### Table of maximum shift of a host atom and defect formation energy for point defects in crystals that contain lead

We calculated the maximum shift of a host atom and defect formation energy of 7 point defects in crystals that contain lead with PBE. The calculations were run in VASP, and the results are collected in the table below.

<table>
<tr><th>crystal</th><th>crystal structure</th><th>defect</th><th>max. shift of a host atom (Å)</th><th>defect formation energy (eV)</th></tr>
<tr><td>Si6SnPb</td><td>R3m</td><td>Pb vacancy, cell of 31 atoms</td><td>1.37</td><td>1.15</td></tr>
<tr><td>ZrTi2Pb3O9</td><td>Pmm2</td><td>Zr-on-Pb antisite (site 1 of 2), cell of 30 atoms</td><td>0.75</td><td>−2.23</td></tr>
<tr><td>Sn2Pb3SeS4</td><td>Cm</td><td>Pb vacancy (site 2 of 3), cell of 29 atoms</td><td>0.29</td><td>1.57</td></tr>
<tr><td>PbS</td><td>I4/mmm</td><td>Pb vacancy, +2.25% biaxial strain in the (001) plane, cell of 31 atoms</td><td>0.14</td><td>2.63</td></tr>
<tr><td>Nb3Pb</td><td>Pm-3n</td><td>H interstitial, cell of 33 atoms</td><td>0.11</td><td>−0.22</td></tr>
<tr><td>SrTi2PbO6</td><td>Pmm2</td><td>O vacancy (site 1 of 4), cell of 29 atoms</td><td>0.10</td><td>5.57</td></tr>
<tr><td>SnPbTeSe2</td><td>–</td><td>Se-on-Te antisite, sheet, cell of 35 atoms</td><td>0.07</td><td>−0.44</td></tr>
</table>

Sorting the table by the defect formation energy leaves the maximum shift of a host atom without any clear pattern. The defect formation energy ranges from −2.23 eV for the Zr-on-Pb antisite in ZrTi2Pb3O9 to 5.57 eV for the O vacancy in SrTi2PbO6.

Only neutral defects are included. Their energies are given for exchange of atoms with the pure elements.